Crystals of space group C2/m: band gap and volume per atom

The band gap and volume per atom shown for the following 10 crystals of space group C2/m were obtained by calculation, with r2SCAN as the method and VASP as the code.

| crystal | band gap (eV) | volume per atom (Å³) |
|---|---|---|
| Ba2LaTaO6 | 4.112 | 16.2 |
| TaPd5 | 0.000 | 15.2 |
| LaLuO3 | 4.276 | 14.7 |
| Zr2HfCo6Si6 | 0.000 | 13.2 |
| Zn2GePb2O8 | 0.775 | 13.1 |
| Hf2N2O | 2.417 | 11.7 |
| Zr2Ti2NbN5 | 0.000 | 10.8 |
| HfTa2V4N7 | 0.000 | 9.9 |
| MgZn3W4N8 | 0.601 | 9.8 |
| AlB5O | 0.889 | 8.6 |

The mean band gap is 2.494 eV among the 5 crystals that contain oxygen and 0.120 eV among those that do not. The band gap does not follow the volume per atom in any clear way across this set.